What you see in the table are the change in volume per atom and distance to the site's neighbours of 13 point defects in crystals that contain titanium, calculated with MACE-MPA-0 using MACE.

```
crystal      crystal structure                                                               defect  change in volume (%)  mean distance to neighbours (Å)
ZrTiPb2O6                 Pmm2                                           Hf-doped, cell of 40 atoms                  −2.2                            2.055
TiNb2C3                  P-3m1                                                               3.7% N                  −0.2                            2.268
TiAl                    P4/mmm                                           Pb-doped, cell of 32 atoms                   1.6                            2.923
Ti3AlC                   Pm-3m                                                             14.3% Pb                   1.1                            3.012
Ti3VAl2C2                 P3m1                                                              12.5% N                  −0.4                            2.061
Ti4Al2CN                 P-3m1                                           Fe-doped, cell of 32 atoms                  −0.8                            2.917
TiSi3O8                   P2/m                                                              6.25% N                   1.2                            1.787
TiMnO3                     R-3                                           Sb-doped, cell of 40 atoms                   1.5                            2.029
TiAl3NiPt                 Amm2                                                             16.7% Mg                   0.4                            2.764
Ti3MoSi4                  Pmmm  Nb-doped, −1.5% biaxial strain in the (010) plane, cell of 32 atoms                   0.4                            2.801
TiAlRu2                Heusler                                           Mn-doped, cell of 32 atoms                  −0.1                            2.672
Ti3Co3Si2Ge              P-62m                                                             16.7% Sb                   2.7                            2.667
ZrTiCN                     R3m                                                                25% B                   2.3                            2.285
```

If you look for a relation between the distance to the site's neighbours and the change in volume per atom here, you won't find a clear one. For Pb-doped TiAl and Fe-doped Ti4Al2CN the distance to the site's neighbours is almost equal, 2.923 Å versus 2.917 Å. The change in volume per atom is not: 1.6 % versus −0.8 %.